### Computed effective hole mass and band gap across crystals that contain silicon

The table below lists the effective hole mass and band gap of 7 crystals that contain silicon, calculated with PBE in VASP. Before these calculations, all structures were relaxed using PBEsol. Mean atomic mass in the table comes from the chemical formula, not from the calculations.

```
crystal    structure  mean atomic mass (u)  hole mass (mₑ)  band gap (eV)
HfSiC2            Cm                    58            1.14            0.8
Hf2SiGeO8       Immm                    49            1.68            1.6
Zr2HfSiO8         Pm                    43            2.11            2.8
Si2GeSnO8         C2                    31            3.40            3.4
Si3SnO8         P3m1                    28            2.16            3.2
TiSi2O6         C222                    22            2.13            4.2
Si2N2O        Cmc2_1                    20            2.46            5.0
```

At the top of the band gap range sits Si2N2O with 5.0 eV. At the bottom is HfSiC2 with 0.8 eV. By and large, band gap decreases as mean atomic mass increases across these crystals. One exception: Si2GeSnO8 has the higher mean atomic mass (31 u against 28 u for Si3SnO8), yet its band gap (3.4 eV) is larger than that of Si3SnO8 (3.2 eV).